Crystals of two elements: density and mean nearest-neighbour distance

Below are density and mean nearest-neighbour distance of 10 crystals of two elements. None of the values is measured. They were computed in UPET with PET-MAD-S 1.6. The formula determines the mean atomic mass. No calculation was involved.

| crystal | structure | mean atomic mass (u) | density (g/cm³) | mean nearest-neighbour distance (Å) |
|---|---|---|---|---|
| CO2 | P6_222 | 14.67 | 3.03 | 1.38 |
| BeS | P4_2/mnm | 20.54 | 2.27 | 2.09 |
| CuO | rock salt | 39.77 | 7.23 | 2.09 |
| AuSi4 | Ccce | 61.86 | 6.39 | 2.43 |
| Si2Pb | P3m1 | 87.79 | 5.47 | 2.48 |
| NiCu4 | C2/m | 62.58 | 9.27 | 2.50 |
| Hg2S | Pn-3m | 144.41 | 6.97 | 2.56 |
| IrSn2 | fluorite | 143.21 | 11.03 | 2.76 |
| ZrW2 | cubic Laves | 152.97 | 13.64 | 2.86 |
| LiPb | Pmmn | 107.07 | 7.56 | 3.03 |

The trend is positive. A larger mean nearest-neighbour distance usually comes with a higher mean atomic mass. LiPb and Hg2S form an exception. LiPb has a larger mean nearest-neighbour distance (3.03 Å against 2.56 Å). Its mean atomic mass is lower all the same (107.07 u against 144.41 u). At the top of the mean nearest-neighbour distance range is LiPb, with 3.03 Å. At the bottom is CO2, with 1.38 Å.